Calculated values of elastic constant C11, shear modulus and density for crystals that contain cadmium

This brief records the elastic constant C11, shear modulus and density calculated for 6 crystals that contain cadmium. All values came from PBEsol+D3(BJ) calculations run in VASP 6.6.1.

| crystal | C11 (GPa) | shear modulus (GPa) | density (g/cm³) |
|---|---|---|---|
| ZnCd3Te4 (P-43m) | 61.23 | 15.74 | 6.04 |
| ZnCd3S4 (P-43m) | 85.64 | 19.85 | 4.87 |
| ZnCd3Se4 (P-43m) | 72.49 | 16.88 | 5.77 |
| CdSe (wurtzite) | 75.75 | 13.50 | 5.81 |
| MgCdHgSe3 (P3m1) | 79.38 | 13.73 | 5.90 |
| MgCdHgTe3 (P3m1) | 66.46 | 12.56 | 6.07 |

MgCdHgTe3 had the highest density, at 6.07 g/cm³, and ZnCd3S4 the lowest, at 4.87 g/cm³. In general, the shear modulus was lower where the density was higher. ZnCd3Te4 and CdSe went against this tendency. ZnCd3Te4 had the higher density (6.04 g/cm³ against 5.81 g/cm³), yet its shear modulus (15.74 GPa) was higher than that of CdSe (13.50 GPa). Averaged over the 3 crystals that contain zinc, the density was 5.56 g/cm³, against 5.93 g/cm³ for the rest.